Calculations with LDA in SIESTA 5.4.2 give the change in volume per atom and maximum gap near the Fermi level shown here. The set holds 6 silver-doped crystals.

\begin{tabular}{lrrrr}
\hline
crystal & crystal structure & defect & change in volume (\%) & max. gap near the Fermi level (eV) \\
\hline
SrH2 & fluorite & Ag-doped, cell of 48 atoms & -1.1 & 0.964 \\
ZnGaInTe4 & I-4 & Ag-doped, cell of 35 atoms & -0.3 & 0.861 \\
Mg4GeSnO8 & P3m1 & Ag-doped, cell of 28 atoms & 2.6 & 0.698 \\
Na2MgZnAs2 & P-4m2 & Ag-doped, −2\% biaxial strain in the (001) plane, cell of 24 atoms & 1.0 & 0.488 \\
CdCu2SnTe4 & I-42m & Ag-doped, cell of 32 atoms & 1.3 & 0.465 \\
CuInS2 & I-42d & Ag-doped, cell of 32 atoms & 1.7 & 0.238 \\
\hline
\end{tabular}

Of all the crystals here, Ag-doped SrH2 has the largest maximum gap near the Fermi level. Its value is 0.964 eV. The smallest maximum gap near the Fermi level is that of Ag-doped CuInS2, 0.238 eV. Look at change in volume per atom and maximum gap near the Fermi level side by side. A larger change in volume per atom usually comes with a smaller maximum gap near the Fermi level. Take Ag-doped Mg4GeSnO8 and Ag-doped CdCu2SnTe4. Ag-doped Mg4GeSnO8 has the larger change in volume per atom, 2.6 % against 1.3 %. But its maximum gap near the Fermi level is larger, 0.698 eV against 0.465 eV.